This section reports the longitudinal speed of sound, transverse speed of sound, minimum optical phonon frequency and mean nearest-neighbour distance of 13 crystals that contain hafnium. The values were computed at the PET-MAD-S 1.6 level using UPET 0.3.1.

```
crystal                    longitudinal speed of sound (km/s)  transverse speed of sound (km/s)  min. optical phonon at Γ (cm⁻¹)  mean nearest-neighbour distance (Å)
Hf5CN4 (R-3m)                                           5.542                              3.25                             75.1                               2.2631
HfCuN2 (P3m1)                                           5.563                              2.67                            103.7                               1.9934
ZrHf5N6 (P2/m)                                          5.629                              3.22                            102.0                               2.2532
HfWO4 (Pc)                                              5.673                              2.90                            116.2                               2.0328
HfTa3C4 (Pm-3m)                                         5.683                              3.28                             90.6                               2.2487
HfTaC2 (Pm)                                             5.714                              3.38                             91.7                               2.2559
Zr2Hf3N5 (R-3m)                                         5.967                              3.44                             81.1                               2.2632
ZrHfNbN3 (Imm2)                                         6.118                              3.19                             40.5                               2.2355
Hf2TiWO8 (C2/m)                                         6.233                              3.06                           -235.6                               1.9952
Zr3Hf3TiN7 (I4mm)                                       6.402                              3.69                             62.8                               2.2235
SrHfO3 (cubic perovskite)                               6.421                              3.77                            -25.6                               2.2282
HfTiN2 (P4/nmm)                                         6.485                              3.76                             94.3                               2.1123
Zr2HfCN2 (I4/mmm)                                       6.745                              4.09                            143.9                               2.2859
```

The longitudinal speed of sound does not follow the minimum optical phonon frequency in any evident way. A negative value in this table denotes an imaginary phonon frequency. An imaginary frequency indicates that the structure is not stable in this form.